**Maximum atomic spin moment, effective electron mass and band gap of crystals of four elements, calculated values**

For 8 crystals of four elements, the maximum atomic spin moment, effective electron mass and band gap given below were calculated at the r2SCAN level using the unnamed plane-wave code. The crystal structures had been relaxed beforehand with PBEsol.

\begin{tabular}{lrrrr}
\hline
crystal & structure & max. spin moment of an atom (μB) & electron mass (mₑ) & band gap (eV) \\
\hline
GdAl2GaO6 & Cm & 6.75 & 0.51 & 3.6 \\
Sr2MnGeO6 & P-3m1 & 2.49 & 2.08 & 2.4 \\
Ti2CoNiO6 & R3 & 2.49 & 3.04 & 1.3 \\
MgMnSeS & R3m & 4.37 & 0.56 & 1.0 \\
MnCdTeSe & Cm & 4.17 & 0.17 & 1.0 \\
MnCd2SiO6 & Fm-3m & 2.37 & 0.67 & 0.9 \\
Li2FeCoO4 & C2/m & 3.90 & 1.51 & 0.6 \\
Sr2MnTeO6 & I4/m & 4.05 & 0.55 & 0.3 \\
\hline
\end{tabular}

The effective electron mass ranges from 0.17 mₑ for MnCdTeSe to 3.04 mₑ for Ti2CoNiO6. Crystals with a larger effective electron mass tend to have a smaller maximum atomic spin moment. Sr2MnGeO6 and MnCd2SiO6 run against this tendency. The effective electron mass of Sr2MnGeO6 is larger (2.08 mₑ against 0.67 mₑ), yet its maximum atomic spin moment is larger (2.49 μB against 2.37 μB). Of the crystals listed, 5 contain manganese. Their mean effective electron mass is 0.81 mₑ, while that of the others is 1.69 mₑ.